# Point defects in crystals that contain antimony: maximum gap near the Fermi level and defect formation energy

Calculations with rev-vdW-DF2 in Quantum ESPRESSO 7.5 give the maximum gap near the Fermi level and defect formation energy of the 11 point defects in crystals that contain antimony listed here.

```
crystal      crystal structure                                                defect  max. gap near the Fermi level (eV)  defect formation energy (eV)
ScGe2SbTe5                P3m1  Te vacancy (next to 3 Ge and 3 Sc), cell of 35 atoms                                0.54                          2.76
Sb4Te2Se3S                  Cm            Sb vacancy (site 3 of 4), cell of 29 atoms                                0.52                          1.83
SnSb2Te4                  R-3m                          Sb vacancy, cell of 27 atoms                                0.40                          1.27
GeSb2S4                    R3m             S vacancy (site 2 of 4), cell of 27 atoms                                0.34                          1.46
GeSb2Se4                   R3m            Sb vacancy (site 2 of 2), cell of 27 atoms                                0.28                          1.04
SnBiSbTe4                  R3m                   Bi-on-Sb antisite, cell of 28 atoms                                0.26                         −0.27
GeSb2Te4                   R3m     Ge-on-Sb antisite (site 1 of 2), cell of 28 atoms                                0.26                          0.01
GeBiSbTe4                  R3m                   Sb-on-Bi antisite, cell of 28 atoms                                0.25                          0.22
GeSb2Te2Se2                R3m  Te vacancy (next to 3 Ge and 3 Sb), cell of 27 atoms                                0.24                          1.49
GeBiSb3Te7                P3m1     Ge-on-Te antisite (site 6 of 7), cell of 36 atoms                                0.23                          1.57
Ge2BiSb3Te8                 Pm            Te vacancy (site 6 of 8), cell of 27 atoms                                0.20                          1.47
```

No consistent pattern links the maximum gap near the Fermi level to the defect formation energy in these data.